### The Young's modulus and lattice parameter a of crystals of space group Fm-3m

Using SIESTA, the Young's modulus and lattice parameter a of 6 crystals of space group Fm-3m were calculated with optB88-vdW. The results are set out in the table below.

\begin{tabular}{lrr}
\hline
crystal & Young's modulus (GPa) & a (Å) \\
\hline
NbAlPb2O6 & 231.43 & 7.917 \\
Ba2TiPbO6 & 206.48 & 8.375 \\
Ba2ZrPbO6 & 198.56 & 8.572 \\
SrYPb6 & 36.55 & 9.954 \\
Cs2InAgBr6 & 27.46 & 11.142 \\
Cs2AgBiBr6 & 25.81 & 11.406 \\
\hline
\end{tabular}

Looking down the column for Young's modulus, we find the highest value for NbAlPb2O6 (231.43 GPa) and the lowest for Cs2AgBiBr6 (25.81 GPa). Sorted by Young's modulus, the crystals fall in exactly the reverse of their order by lattice parameter a, without exception. Averaged over the 3 crystals that contain oxygen, the Young's modulus is 212.16 GPa. Over the remaining crystals it is 29.94 GPa.